# Computed volume per atom and formation energy of crystals that contain tin

Here are 9 crystals that contain tin with their volume per atom and formation energy, calculated with PBEsol using VASP. The average atomic mass column needs no calculation beyond the formula itself.

```
crystal,structure,volume per atom (Å³),formation energy (eV/atom),mean atomic mass (u)
Mn3Sn,P6_3/mmc,13.246,0.102,71
Sc2SnO5,Cmcm,13.363,-2.924,36
Ni2Cu7Sn2Sb,P-3m1,13.595,-0.009,77
CdAu10Sn,C2,17.606,-0.070,183
Au7Pd2Sn3,P3m1,17.900,-0.154,162
Au2PdSn,P-6m2,20.223,-0.005,155
LiMgSn,half-Heusler,21.327,-0.130,50
Cs2SnPbCl6,P4/mmm,34.545,-1.510,80
CdSn3Te4,P-43m,41.975,-0.011,122
```

- The volume per atom and the formation energy don't seem to be related in any clear way here.
- Of all the crystals here, Mn3Sn has the highest formation energy (0.102 eV/atom) and Sc2SnO5 the lowest (-2.924 eV/atom).
- With 13.363 Å³ for Sc2SnO5 and 13.595 Å³ for Ni2Cu7Sn2Sb, the volume per atom is close, but the formation energy comes out at -2.924 eV/atom and -0.009 eV/atom respectively.